This table covers 10 crystals that contain silicon. For each, it gives the effective hole mass and effective electron mass, calculated with RPBE in VASP. The crystal structures were relaxed with PBE beforehand.

```
crystal	hole mass (mₑ)	electron mass (mₑ)
SiSnC2 (P3m1)	0.45	0.4
ZnSiS3 (R3c)	0.67	0.2
Cd4SiGeSn2O12 (R-3)	2.18	0.2
ZrHf2Si4SnO16 (Immm)	1.64	0.7
SiC (P6_3mc)	0.62	0.4
Si4PbC5 (R3m)	0.61	0.4
SiGe5N8 (R-3m)	0.79	0.2
SiPb2O4 (I4/mmm)	0.89	0.3
Mg4Ti2SiGeO12 (R3)	1.63	1.6
ZrHfSiGeO8 (I-4m2)	2.92	0.8
```

In this table, effective electron mass and effective hole mass show no clear relation. The largest effective hole mass in the table belongs to ZrHfSiGeO8 (2.92 mₑ). The smallest effective hole mass belongs to SiSnC2 (0.45 mₑ). The mean effective hole mass is 1.85 mₑ among the 5 crystals that contain oxygen and 0.63 mₑ among the remaining ones.